Results for crystals of four elements: effective electron mass, effective hole mass and minimum direct gap

Using GPAW with local orbitals at the LDA level, I obtained the effective electron mass, effective hole mass and minimum direct gap of 7 crystals of four elements, as listed below. The geometries come from a prior relaxation with PBEsol. I obtained the mean atomic mass from the formula of each crystal, not from the calculations.

```
crystal     structure  electron mass (mₑ)  hole mass (mₑ)  minimum direct gap (eV)  mean atomic mass (u)
CsRbPb2I6      P4/mmm                0.15            0.11                    1.181                139.42
CsKPb2I6       P4/mmm                0.15            0.11                    1.180                134.78
ZnBeCd2Se4       Pmm2                0.10            0.21                    0.976                 76.89
ZnCdSeS           R3m                0.09            0.22                    0.970                 72.21
CsAgPb2I6      P4/mmm                0.35            0.76                    0.836                141.66
CdPbSeS           R3m                0.21            0.43                    0.818                107.66
Ge2PbTe2Se       P3m1                0.18            0.10                    0.509                114.44
```

In most cases, the crystal with the higher mean atomic mass also has the larger effective electron mass. The tendency does not hold for CsRbPb2I6 and CdPbSeS: although the mean atomic mass of CsRbPb2I6 (139.42 u) is higher than that of CdPbSeS (107.66 u), the effective electron mass of CsRbPb2I6 (0.15 mₑ) is smaller than that of CdPbSeS (0.21 mₑ). For CsRbPb2I6 the mean atomic mass is 139.42 u, for CsAgPb2I6 it is 141.66 u, nearly the same value. The effective electron mass, in contrast, is 0.15 mₑ for CsRbPb2I6 and 0.35 mₑ for CsAgPb2I6. Of the crystals in the table, 3 contain cadmium. Their mean effective electron mass is 0.13 mₑ, against 0.21 mₑ for the remaining ones. I find the largest effective electron mass for CsAgPb2I6 (0.35 mₑ) and the smallest for ZnCdSeS (0.09 mₑ).

Whether all of these crystals can be made is not something these calculations show, and some exist only on paper.